Here we compare lattice parameter a and density for 13 crystals of the Cu3Au type. The values come from calculations with MEAM, run in LAMMPS 22 Jul 2025.

| crystal | a (Å) | density (g/cm³) |
|---|---|---|
| CoPt3 | 3.857 | 18.65 |
| CoNi3 | 3.529 | 8.88 |
| FePd3 | 3.847 | 10.94 |
| Cu3Pt | 3.705 | 12.59 |
| TiCo3 | 3.605 | 7.96 |
| AlPt3 | 3.869 | 17.55 |
| FePt3 | 3.844 | 18.74 |
| AlNi3 | 3.570 | 7.41 |
| TiPt3 | 3.944 | 17.14 |
| Ni3Pt | 3.630 | 12.89 |
| Fe3Pd | 3.708 | 8.92 |
| Co3Ni | 3.530 | 8.89 |
| FeCo3 | 3.566 | 8.52 |

In most cases, the density is higher when the lattice parameter a is larger. This is a tendency, not a law. Not every crystal fits. TiCo3 has a larger lattice parameter a than Co3Ni (3.605 Å against 3.530 Å), but a lower density (7.96 g/cm³ against 8.89 g/cm³). Group the crystals by whether they contain nickel. There are 4 that do, with a mean lattice parameter a of 3.565 Å. The others have a mean of 3.772 Å.